Here are maximum gap near the Fermi level and distance to the site's neighbours of 12 point defects in crystals that contain oxygen. Every number comes from a PBEsol calculation in the unnamed plane-wave code.

```
crystal    crystal structure                                           defect  max. gap near the Fermi level (eV)  mean distance to neighbours (Å)
CaWO4                 I4_1/a                                         12.5% Ba                               4.145                             2.62
AgMo2BiO8                I-4                       Pb-doped, cell of 48 atoms                               1.959                             2.54
HfO2                  Pca2_1                       Ti-doped, cell of 24 atoms                               3.043                             2.08
Mg3Zn2O5                R-3m                       Ga-doped, cell of 40 atoms                               2.123                             2.07
Ta2NiO6             P4_2/mnm                       Cr-doped, cell of 36 atoms                               0.685                             2.00
TiO2                P4_2/mnm  12.5% Ta, −1% biaxial strain in the (001) plane                               2.078                             1.97
Si2N2O                Cmc2_1                       Nb-doped, cell of 40 atoms                               2.828                             1.96
GeO2                    Pbcn                        V-doped, cell of 24 atoms                               1.710                             1.91
Li2AlGaO4             C222_1                                         12.5% Ti                               3.846                             1.88
In2Si2O7                C2/m                                           25% Nb                               2.312                             1.87
Cu2O                   Pn-3m                                          12.5% N                               0.564                             1.79
LaVO4               I4_1/amd                                          12.5% W                               3.038                             1.78
```

- The largest maximum gap near the Fermi level in the table belongs to CaWO4 with 12.5% Ba (4.145 eV), the smallest to Cu2O with 12.5% N (0.564 eV).
- Sorted by distance to the site's neighbours, the maximum gap near the Fermi level values are scattered without a clear pattern.
- Cu2O with 12.5% N and LaVO4 with 12.5% W have nearly the same distance to the site's neighbours (1.79 Å and 1.78 Å) but clearly different maximum gap near the Fermi level (0.564 eV and 3.038 eV).